For 10 crystals of four elements, the minimum direct gaps were determined by calculation. The method was LAK and the code was VASP 6.6.1. Structural relaxation was carried out beforehand at the rVV10 level. Unlike the other columns, the mean atomic mass is determined by the formula and not by calculation.

| crystal | mean atomic mass (u) | minimum direct gap (eV) |
|---|---|---|
| WMoTe2Se2 (P-6m2) | 115.5 | 0.630 |
| ScGe2SbTe5 (P3m1) | 105.6 | 0.313 |
| Ge4Sn4Te9S3 (P1) | 100.5 | 0.734 |
| WMoTe2S2 (P3m1) | 99.9 | 1.255 |
| Si4Sn4Te9S3 (P1) | 91.6 | 1.365 |
| MgCd3Sn2O6 (P4mm) | 57.9 | 0.760 |
| HfCdGe2O5 (P3m1) | 57.4 | 0.487 |
| HfZnGe2O5 (P3m1) | 52.1 | 0.574 |
| MgHfGe2O5 (P3m1) | 47.6 | 1.474 |
| Al2B2PN3 (P-6m2) | 18.6 | 0.176 |

Across the table, the minimum direct gap spans from 0.176 eV in Al2B2PN3 up to 1.474 eV in MgHfGe2O5. Comparison of the mean atomic mass with the minimum direct gap reveals no consistent trend across these crystals. The 3 crystals that contain sulfur have a mean minimum direct gap of 1.118 eV, compared with 0.631 eV for the remainder. Whether all of these crystals can actually be prepared is not addressed by calculations of this type, and several exist only in theory.